## Densities of states near the Fermi level in a set of crystals of space group R3m

For 8 crystals of space group R3m, the table gives the densities of states near the Fermi level. These values come from calculations with TPSS, carried out in VASP 6.6.1. The crystal structures were relaxed beforehand with PBE. The mean atomic mass in the table is taken from the formula rather than from the calculations.

| crystal | mean atomic mass (u) | DOS within 0.2 eV of the Fermi level (states/eV per atom) |
|---|---|---|
| NbSiC2 | 36 | 0.458 |
| Hf2Ti2TaN5 | 70 | 0.356 |
| Hf2Ti2VN5 | 57 | 0.459 |
| In5Sb4N | 108 | 0.183 |
| HfMoCN | 75 | 0.390 |
| Hf2Ti2NbN5 | 62 | 0.365 |
| Hf2Ti2MoN5 | 62 | 0.437 |
| GeSn2Pb2 | 145 | 0.202 |

If we compare the mean atomic mass with the density of states near the Fermi level, the one generally rises as the other falls, though not in every case. One exception is Hf2Ti2VN5 compared with NbSiC2. Although the mean atomic mass of Hf2Ti2VN5 is higher, at 57 u against 36 u, its density of states near the Fermi level of 0.459 states/eV per atom is higher than the 0.458 states/eV per atom of NbSiC2. No crystal in the table exceeds Hf2Ti2VN5 in density of states near the Fermi level, which reaches 0.459 states/eV per atom there, and none falls below In5Sb4N, at 0.183 states/eV per atom.